rev-vdW-DF2 calculations performed in CP2K 2026.2 provide the band gap and effective electron mass of the 7 crystals that contain arsenic collected here. The crystal structures used here had previously been relaxed with PBEsol. Of the quantities in the table, the mean atomic mass alone is fixed by the formula and is not a calculated result.

```json
[
  {"crystal": "Al2SbAs (P3m1)", "mean atomic mass (u)": 62.7, "band gap (eV)": 0.3, "electron mass (mₑ)": 0.11},
  {"crystal": "AlGa3SbAs2P (Cm)", "mean atomic mass (u)": 67.3, "band gap (eV)": 0.4, "electron mass (mₑ)": 0.07},
  {"crystal": "Al2Ga2SbAs2P (Cm)", "mean atomic mass (u)": 62.0, "band gap (eV)": 0.5, "electron mass (mₑ)": 0.09},
  {"crystal": "Li6SbAs (Amm2)", "mean atomic mass (u)": 29.8, "band gap (eV)": 0.5, "electron mass (mₑ)": 0.27},
  {"crystal": "Al3As3N8 (Pm)", "mean atomic mass (u)": 29.8, "band gap (eV)": 1.0, "electron mass (mₑ)": 0.34},
  {"crystal": "CaZnAsF (P4/nmm)", "mean atomic mass (u)": 49.8, "band gap (eV)": 1.1, "electron mass (mₑ)": 0.23},
  {"crystal": "Al2GaAs3 (Imm2)", "mean atomic mass (u)": 58.1, "band gap (eV)": 1.4, "electron mass (mₑ)": 0.09}
]
```

A higher mean atomic mass is, for most entries, accompanied by a smaller effective electron mass. One exception concerns Al2SbAs and Al2GaAs3. The mean atomic mass is higher for Al2SbAs (62.7 u) than for Al2GaAs3 (58.1 u), whereas the effective electron mass is larger for Al2SbAs (0.11 mₑ) than for Al2GaAs3 (0.09 mₑ).